## Crystals of space group I-4m2: formation energy and mean nearest-neighbour distance

Below, the table shows the formation energy and mean nearest-neighbour distance of 14 crystals of space group I-4m2, as we calculate them with PET-MAD-S 1.6 in UPET. We do not calculate the mean atomic mass. We take it from the formula of each crystal.

| crystal | formation energy (eV/atom) | mean nearest-neighbour distance (Å) | mean atomic mass (u) |
|---|---|---|---|
| W2Si3C5 | 0.1023 | 1.9177 | 51.2 |
| Sn4Pb | 0.0512 | 2.8696 | 136.4 |
| WMoC | -0.0153 | 2.0542 | 97.3 |
| TiSi | -0.2025 | 2.5164 | 38.0 |
| ZnHg4Te5 | -0.2825 | 2.7894 | 150.6 |
| ZnHg4Se5 | -0.3699 | 2.6199 | 126.3 |
| ZnHg4S5 | -0.3749 | 2.5029 | 102.8 |
| In2CuSbS2 | -0.4246 | 2.4893 | 79.8 |
| LaGa3Cu | -0.5741 | 2.6653 | 82.3 |
| ZnCd2Te3 | -0.5770 | 2.7492 | 112.2 |
| MgCd4Te3Se2 | -0.7808 | 2.7300 | 101.5 |
| Cd5SeS4 | -0.8124 | 2.5578 | 76.9 |
| Y2ScInN4 | -1.5094 | 2.3139 | 49.2 |
| LuScAsP | -1.7028 | 2.7194 | 81.5 |

At 0.1023 eV/atom, the formation energy of W2Si3C5 is the highest formation energy in the table. The lowest formation energy belongs to LuScAsP, with -1.7028 eV/atom. In this table, the formation energy and the mean atomic mass show no clear relation. Here only one element changes, each time to the one below it in the same group, and the formation energy grows every time (ZnHg4S5 -0.3749 eV/atom, ZnHg4Se5 -0.3699 eV/atom, ZnHg4Te5 -0.2825 eV/atom).